This entry collects the lattice parameter a and net spin moment per atom of 7 crystals of space group Pm-3m that contain silicon. All values come from PBE calculations run in VASP 6.6.1.

```
crystal,a (Å),net moment per atom (μB)
Cr8Fe3Si2Ge3,5.826,0.197
Fe3Ni8Si5,5.636,0.542
CrFe12Si3,5.613,1.233
Fe3Co8Si5,5.611,1.120
Co11Si4Ge,5.601,0.759
Fe8Co3Si5,5.558,0.777
Fe8Ni3Si5,5.543,0.426
```

No crystal here exceeds CrFe12Si3 in net spin moment per atom, and none falls below Cr8Fe3Si2Ge3, whose value of 0.197 μB compares with 1.233 μB for CrFe12Si3. The lattice parameter a and the net spin moment per atom show no clear relation in this table.